# Crystals of space group P6/mmm that contain platinum and their calculated lattice parameter c and basal-plane phonon-limited resistivity at 300 K

The following table summarises the lattice parameter c and basal-plane phonon-limited resistivity at 300 K of 6 crystals of space group P6/mmm that contain platinum, each calculated with r2SCAN as implemented in the unnamed plane-wave code.

```
crystal,c (Å),basal-plane phonon-limited resistivity at 300 K (μΩ cm)
SrGa2Pt3,3.96,34.19
CaPt5,4.40,20.38
LaPt5,4.40,32.11
CaPt6B2,5.49,8.47
SrPt6B2,5.49,9.26
YPt6B2,5.52,9.22
```

In most cases, a higher basal-plane phonon-limited resistivity at 300 K goes together with a smaller lattice parameter c. The trend does not hold for YPt6B2 and CaPt6B2. Although YPt6B2 has the higher basal-plane phonon-limited resistivity at 300 K of the two (9.22 μΩ cm against 8.47 μΩ cm), its lattice parameter c is larger than that of CaPt6B2 (5.52 Å against 5.49 Å). The lattice parameter c ranges from 3.96 Å for SrGa2Pt3 to 5.52 Å for YPt6B2.